**Exercise: density of states near the Fermi level, density and mean nearest-neighbour distance for crystals of two elements**

The density of states near the Fermi level, density and mean nearest-neighbour distance of 14 crystals of two elements were calculated with rVV10. The program was Quantum ESPRESSO 7.5. The results are in the table. The mean atomic mass was worked out from the formula. It is not a result of the calculations.

```
crystal               DOS within 0.2 eV of the Fermi level (states/eV per atom)  density (g/cm³)  mean atomic mass (u)  mean nearest-neighbour distance (Å)
ZrCu (CsCl type)                                                           1.43             7.27                    77                               2.8424
PbSe (NiAs type)                                                           0.03             7.86                   143                               3.1203
Al2Cu (CdI2 type)                                                          0.27             4.40                    39                               2.5912
BN (WC type)                                                               0.23             3.36                    12                               1.8350
Mg2Pd (antifluorite)                                                       0.33             4.08                    52                               2.7371
ZnAg (CsCl type)                                                           0.26             8.74                    87                               2.7758
MoN (wurtzite)                                                             0.70             7.51                    55                               1.9934
VPt (Pmma)                                                                 1.06            14.05                   123                               2.6972
Au2Bi (cubic Laves)                                                        0.24            14.82                   201                               3.0453
Ge2C3 (R3m)                                                                0.16             5.17                    36                               1.8044
W7Mo (Im-3m)                                                               0.47            17.59                   173                               2.7674
CaSi2 (fluorite)                                                           0.41             2.15                    32                               2.8918
Na3Hg (Fm-3m)                                                              0.41             3.98                    67                               3.3177
B3As (Cm)                                                                  0.28             3.46                    27                               1.7633
```

The density of states near the Fermi level ranges from 0.03 states/eV per atom for PbSe to 1.43 states/eV per atom for ZrCu. In this table, knowing the density of states near the Fermi level does not tell us much about the mean atomic mass.